# The density of states near the Fermi level and mean nearest-neighbour distance of crystals that contain germanium

This step of the workflow collects the density of states near the Fermi level and mean nearest-neighbour distance of 12 crystals that contain germanium, each calculated with PBEsol using the unnamed plane-wave code.

| crystal | DOS within 0.2 eV of the Fermi level (states/eV per atom) | mean nearest-neighbour distance (Å) |
|---|---|---|
| WGeO5 (Amm2) | 0.12 | 1.86 |
| Ge2C3 (R-3m) | 0.19 | 1.80 |
| Si5Ge3C2 (Cm) | 0.12 | 2.10 |
| Mn2CoRuGe2 (P-6m2) | 0.70 | 2.43 |
| Ge2Sn (I4/mmm) | 0.51 | 2.89 |
| Ni4Si3Ge (R3) | 0.34 | 2.36 |
| Y2Ni2Ge (Immm) | 0.74 | 2.62 |
| AlFe6Ge2 (P-62m) | 0.84 | 2.43 |
| CoGe2 (rutile) | 0.49 | 2.27 |
| NiPtGe2 (Pmc2_1) | 0.30 | 2.39 |
| ThNi2Ge2 (P4/nmm) | 0.48 | 2.52 |
| TiGe2 (P6_222) | 0.45 | 2.66 |

In this table, a larger mean nearest-neighbour distance mostly goes along with a higher density of states near the Fermi level. Mn2CoRuGe2 and TiGe2 are one counterexample. The mean nearest-neighbour distance of TiGe2 (2.66 Å) is larger than that of Mn2CoRuGe2 (2.43 Å), but the density of states near the Fermi level of TiGe2 (0.45 states/eV per atom) is lower than that of Mn2CoRuGe2 (0.70 states/eV per atom).